**Calculated elastic constant C12, elastic constant C13 and formation energy for crystals that contain scandium**

Below, the elastic constant C12, elastic constant C13 and formation energy are listed for 16 crystals that contain scandium. These values were obtained from calculations with PET-OMAD-S in UPET.

| crystal | C12 (GPa) | C13 (GPa) | formation energy (eV/atom) |
|---|---|---|---|
| ScAl2InN4 (R-3m) | 143.50 | 78.27 | -1.08 |
| YScAl2N4 (R-3m) | 134.02 | 81.41 | -1.51 |
| ScAu2 (I4/mmm) | 122.31 | 92.07 | -0.85 |
| ScInN2 (P-3m1) | 105.76 | 96.51 | -0.95 |
| Sc4In3N7 (R-3m) | 105.41 | 96.74 | -1.10 |
| Sc8AlInN10 (R-3m) | 98.77 | 88.16 | -1.77 |
| ScTi6Ta (P-6m2) | 92.42 | 73.46 | 0.06 |
| Sc2InN3 (I4/mmm) | 80.84 | 120.29 | -1.30 |
| Sc2AlC2 (I4/mmm) | 74.62 | 47.35 | -0.46 |
| Lu2Sc2Si3 (P-6m2) | 67.15 | 51.24 | -0.34 |
| ScZn2 (I4/mmm) | 56.44 | 65.44 | -0.28 |
| YScAl2As4 (R-3m) | 55.76 | 55.97 | -0.81 |
| Lu2ScIn9 (P-3m1) | 48.35 | 43.23 | -0.37 |
| Y3Sc2InAs6 (P3m1) | 46.37 | 55.08 | -1.22 |
| CsLuScAsC (P4mm) | 42.70 | 13.73 | -0.38 |
| Sc2GaAg (P4/mmm) | 30.73 | 72.62 | -0.49 |

The elastic constant C12 and the elastic constant C13 broadly rise together: the crystals with a higher elastic constant C12 mostly have a higher elastic constant C13. Against this tendency, ScAl2InN4 has a higher elastic constant C12 than Sc2InN3 (143.50 GPa against 80.84 GPa) and still a lower elastic constant C13 (78.27 GPa against 120.29 GPa).

Calculations of this kind do not show whether all of these crystals can be made, and some of them exist only on paper.